Mean nearest-neighbour distance, band gap, minimum optical phonon frequency and density for crystals that contain magnesium

I ran LDA calculations in SIESTA for 14 crystals that contain magnesium, and the table gives the resulting mean nearest-neighbour distance, band gap, minimum optical phonon frequency and density.

| crystal | structure | mean nearest-neighbour distance (Å) | band gap (eV) | min. optical phonon at Γ (cm⁻¹) | density (g/cm³) |
|---|---|---|---|---|---|
| MgS | wurtzite | 2.4391 | 3.320 | 83.8 | 2.092 |
| MgPtSb | half-Heusler | 2.7140 | 0.000 | 139.2 | 9.203 |
| Mg2Cu | antifluorite | 2.6569 | 0.000 | 198.6 | 3.225 |
| MgHf2ZnO6 | R3 | 2.0115 | 4.669 | 125.0 | 8.140 |
| Mg2AsI | R3m | 2.6023 | 0.758 | 38.2 | 3.415 |
| MgAuP | P-62m | 2.5714 | 0.000 | −57.7 | 8.310 |
| MgZnSbI | P3m1 | 2.6396 | 0.000 | 19.0 | 4.372 |
| MgAl2Se4 | R-3m | 2.3920 | 1.065 | 40.8 | 3.998 |
| MgBi | WC type | 3.1186 | 0.000 | 117.1 | 7.308 |
| MgSn | R-3m | 3.0310 | 0.000 | 121.5 | 5.146 |
| MgHgS2 | R-3m | 2.3722 | 1.390 | 81.2 | 5.160 |
| Mg2SeS | R3m | 2.4726 | 2.667 | 64.0 | 2.748 |
| MgSe2 | I4/mmm | 2.6925 | 0.000 | −107.4 | 4.895 |
| MgZnTe2 | P-4m2 | 2.6782 | 1.643 | 48.7 | 4.703 |

I see no clear relation between the minimum optical phonon frequency and the density in this table. Of the crystals listed, Mg2Cu has the highest minimum optical phonon frequency, at 198.6 cm⁻¹, while MgSe2 has the lowest, at −107.4 cm⁻¹. Any negative entry among the phonon frequencies represents an imaginary mode. Its presence means that this form of the structure is not stable.